# Crystals of space group Pm-3m that contain sulfur: Debye temperature and band gap

This brief covers 9 crystals of space group Pm-3m that contain sulfur. For each, it gives Debye temperature and band gap. The values come from PBE calculations run in GPAW 26.7.0.

```
crystal  elastic Debye temperature (K)  band gap (eV)
Pb4SeS3                         213.25           0.36
BaSr3S4                         302.27           2.36
Pb4TeS3                         204.14           0.19
Na3SI                           228.42           2.50
Ba4Se3S                         217.46           2.01
Sr3CaS4                         349.24           2.51
Ge4TeS3                         357.17           0.00
Pb4Se3S                         200.33           0.27
Ge4Te3S                         302.21           0.00
```

Knowing the Debye temperature of a crystal here says little about its band gap. Mean band gap: 0.06 eV for the 3 crystals that contain tellurium, 1.67 eV for all others. Compare Pb4SeS3 and Ba4Se3S. Their Debye temperatures are 213.25 K and 217.46 K, nearly equal. Their band gaps are 0.36 eV and 2.01 eV, clearly apart.